**Results for point defects in crystals that contain tantalum: substitution energy and density of states near the Fermi level**

The table below lists the substitution energy and density of states near the Fermi level of 8 point defects in crystals that contain tantalum. All values were calculated with r2SCAN in VASP 6.6.1.

```
crystal    crystal structure                             defect  substitution energy (eV)  DOS within 0.4 eV of the Fermi level (states/eV per atom)
TiTaWN3                 P3m1          O-doped, cell of 24 atoms                    −0.063                                                        0.2
TaAl3                 I4/mmm          W-doped, cell of 36 atoms                     0.819                                                        0.2
TaC                rock salt         Ga-doped, cell of 54 atoms                     3.568                                                        0.3
TiTaSi4                 Amm2         Sb-doped, cell of 30 atoms                     2.319                                                        0.4
HfTaNb2S8                  –  Se-doped, sheet, cell of 36 atoms                     0.349                                                        0.4
TaNb5C6                  R32          O-doped, cell of 24 atoms                    −2.254                                                        0.4
TaSiAs                P4/nmm         Hf-doped, cell of 24 atoms                    −0.696                                                        0.2
TaSn2                 I4/mcm         Ga-doped, cell of 24 atoms                    −0.086                                                        0.5
```

At the upper end of the substitution energy values is Ga-doped TaC, with 3.568 eV. At the lower end is O-doped TaNb5C6, with −2.254 eV. There is no clear connection between the substitution energy and the density of states near the Fermi level of these crystals. For these defects, which are neutral, the energies are based on exchanging atoms with the pure elements.